**Computed band gap and volume per atom for crystals of space group P4/mmm**

This table covers 6 crystals of space group P4/mmm. For each crystal it gives the band gap and volume per atom. The values come from calculations with PBE+SOC in SIESTA.

| crystal | band gap (eV) | volume per atom (Å³) |
|---|---|---|
| CsRbH2 | 2.202 | 30.87 |
| K2ICl | 4.052 | 39.95 |
| RbKH2 | 2.823 | 25.70 |
| RbNaH2 | 2.061 | 22.03 |
| RbKCl2 | 4.877 | 29.83 |
| RbLiH2 | 1.866 | 20.27 |

The volume per atom ranges from 20.27 Å³ for RbLiH2 to 39.95 Å³ for K2ICl. Crystals with a larger band gap mostly have a larger volume per atom as well.

Not every pair follows the trend. For RbKH2, the band gap is 2.823 eV and the volume per atom is 25.70 Å³. For CsRbH2, they are 2.202 eV and 30.87 Å³. So RbKH2 has the larger band gap but the smaller volume per atom. 3 crystals in the table contain potassium. Their mean volume per atom is 31.83 Å³. The mean for the others is 24.39 Å³. The volume per atom rises steadily in the series RbLiH2 20.27 Å³, RbNaH2 22.03 Å³, RbKH2 25.70 Å³. Here one element is replaced by heavier members of its group.